We calculated the minimum direct gap and effective electron mass of 6 crystals that contain calcium with BLYP. The runs were done in SIESTA. The table below collects the results. We used structures relaxed previously with PBEsol. We list the mean atomic mass for reference. It derives from the formula, not from the calculations.

| crystal | structure | minimum direct gap (eV) | mean atomic mass (u) | electron mass (mₑ) |
|---|---|---|---|---|
| SrCa3Nb2O9 | P-3m1 | 3.060 | 36 | 0.785 |
| CaSc2ZrO6 | R32 | 3.231 | 32 | 0.768 |
| BaCaTi2O6 | Fm-3m | 1.885 | 37 | 0.562 |
| SrCaHf2O6 | I-42m | 4.274 | 58 | 0.828 |
| CaH2CS3Cl | C2/m | 0.504 | 23 | 0.700 |
| CaHfCo2O6 | R32 | 0.404 | 43 | 2.878 |

The minimum direct gap spans from 0.404 eV for CaHfCo2O6 to 4.274 eV for SrCaHf2O6. The table gives no clear link between the minimum direct gap and the mean atomic mass.